**Computed maximum atomic spin moment, degree of spin polarisation near the Fermi level and density of states near the Fermi level of selected crystals that contain tellurium**

The table below gives the maximum atomic spin moment, degree of spin polarisation near the Fermi level and density of states near the Fermi level of 8 crystals that contain tellurium, which I calculated with WC in GPAW. Before these calculations, I relaxed all structures with PBEsol. The mean atomic mass needs no calculation. I derived it from the formula of each crystal.

| crystal | max. spin moment of an atom (μB) | degree of spin polarisation (%) | mean atomic mass (u) | DOS within 0.2 eV of the Fermi level (states/eV per atom) |
|---|---|---|---|---|
| MoTeO4 (Cmmm) | 1.55 | 74 | 47.92 | 0.3 |
| MnZnTe2 (P-3m1) | 3.87 | 1 | 93.88 | 0.6 |
| MnCdTe2 (P-3m1) | 3.97 | 7 | 105.64 | 0.5 |
| MnZnTe2 (R-3m) | 3.49 | 4 | 93.88 | 0.5 |
| V3Te2Se (P-6m2) | 1.80 | 51 | 81.17 | 0.9 |
| Fe3Te4 (C2/m) | 2.00 | 8 | 96.85 | 0.8 |
| MnCoTe2 (P-3m1) | 3.11 | 6 | 92.27 | 0.8 |
| MnHgTe2 (P-3m1) | 2.59 | 25 | 127.68 | 0.5 |

At the top end of maximum atomic spin moment is MnCdTe2 with 3.97 μB. At the bottom end is MoTeO4 with 1.55 μB. On the whole, the maximum atomic spin moment falls as the degree of spin polarisation near the Fermi level rises, though not for every pair.

MnCdTe2 and MnZnTe2 (R-3m) go against this: MnCdTe2 has the higher degree of spin polarisation near the Fermi level of the two (7 % against 4 %), yet its maximum atomic spin moment is larger (3.97 μB against 3.49 μB). Among the 5 entries that contain manganese, the maximum atomic spin moment averages 3.41 μB. The remaining crystals average 1.78 μB.